## The density of states near the Fermi level, formation energy and mean nearest-neighbour distance of crystals of four elements

For 15 crystals of four elements, we calculated the density of states near the Fermi level, formation energy and mean nearest-neighbour distance with LDA, using CP2K 2026.2. The results are collected in the table below.

```
crystal      structure  DOS within 0.2 eV of the Fermi level (states/eV per atom)  formation energy (eV/atom)  mean nearest-neighbour distance (Å)
Sn2TeSeS2         P3m1                                                      0.228                       −0.31                                2.678
GaSbTe2Se          R3m                                                      0.184                       −0.20                                2.825
MgGe2SnTe5        P3m1                                                      0.568                       −0.21                                2.889
Al2NiCu4Ag          Pm                                                      0.340                       −0.20                                2.513
CaZnGeSb2        P-6m2                                                      0.328                       −0.25                                2.741
Al3Ga2As2N3         Cm                                                      0.173                       −0.71                                2.091
Cr2SbIBr2         Pmm2                                                      0.512                       −0.42                                2.552
CoNi3SiGe         P3m1                                                      0.553                       −0.38                                2.297
Zr4AlInN2        P-6m2                                                      0.368                       −1.39                                2.427
Al2GaSb2N           Cm                                                      0.115                       −0.33                                2.158
Al2SnPbO6        P-3m1                                                      0.207                       −2.17                                1.933
ZnSiPbS4           R3m                                                      0.245                       −0.50                                2.384
In2BSb2P         I-4m2                                                      0.069                        0.19                                2.441
GaGe2BiTe5         R3m                                                      0.317                       −0.12                                2.871
AlIn2AsN2         Imm2                                                      0.034                       −0.42                                2.058
```

In2BSb2P has the highest formation energy in the table, at 0.19 eV/atom, and Al2SnPbO6 has the lowest formation energy, at −2.17 eV/atom. As a rule, though not a strict one, the mean nearest-neighbour distance increases along with the formation energy. One exception is given by In2BSb2P and MgGe2SnTe5: the formation energy is higher for In2BSb2P (0.19 eV/atom) than for MgGe2SnTe5 (−0.21 eV/atom), while the mean nearest-neighbour distance is smaller for In2BSb2P (2.441 Å) than for MgGe2SnTe5 (2.889 Å).

Not all of these crystals are necessarily accessible in practice, since calculations of this kind cannot show whether they can be made, and some exist only on paper.